## Distance to the site's neighbours, substitution energy and change in volume per atom for point defects in crystals that contain aluminium: calculated values

The table below gives the distance to the site's neighbours, substitution energy and change in volume per atom of 14 point defects in crystals that contain aluminium, as calculated with PET-OMat-S in UPET 0.3.1.

```
crystal	crystal structure	defect	mean distance to neighbours (Å)	substitution energy (eV)	change in volume (%)
BaCaAl8	Cmmm	K-doped, cell of 40 atoms	3.499	1.4	-0.5
Al3Cu	C2/m	Ga-doped, cell of 36 atoms	2.814	0.1	0.2
GaAlSb2	R3m	Cd-doped, cell of 28 atoms	2.805	0.5	1.1
Al2Fe	I4/mmm	Sn-doped, cell of 27 atoms	2.792	1.7	2.6
AlCu	R-3m	Pt-doped, cell of 32 atoms	2.716	-1.5	0.7
MnAl	P4/mmm	Ga-doped, cell of 32 atoms	2.666	0.3	0.0
AlGaCu2Se4	I-4	Bi-doped, cell of 32 atoms	2.655	2.2	2.2
AlGa5As6	P3m1	In-doped, cell of 36 atoms	2.634	0.3	1.3
Al2GaInP4	P-42m	Pb-doped, cell of 32 atoms	2.622	1.3	0.7
AlInSbAs	R3m	Ga-doped, cell of 28 atoms	2.585	0.0	-1.5
AlAgTe2	Pm	Ni-doped, cell of 32 atoms	2.528	-0.5	-2.1
Al2Hg3S6	R3	Mg-doped, cell of 33 atoms	2.498	0.3	0.7
Al2PN	P3m1	Hg-doped, −0.5% biaxial strain in the (0001) plane, cell of 36 atoms	2.454	2.3	1.3
LaYAl2O6	R32	Pb-doped, cell of 40 atoms	2.196	8.4	5.4
```

The substitution energy and the change in volume per atom broadly rise together: the crystals with a higher substitution energy mostly have a larger change in volume per atom. An exception is seen with K-doped BaCaAl8 and Pt-doped AlCu: K-doped BaCaAl8 has the higher substitution energy (1.4 eV against −1.5 eV), yet its change in volume per atom (−0.5 %) is smaller than that of Pt-doped AlCu (0.7 %). Likewise, Pb-doped Al2GaInP4 does not follow the tendency when set beside In-doped AlGa5As6. At 1.3 eV, its substitution energy is higher than the 0.3 eV of In-doped AlGa5As6, while its change in volume per atom (0.7 %) is smaller than that of In-doped AlGa5As6 (1.3 %).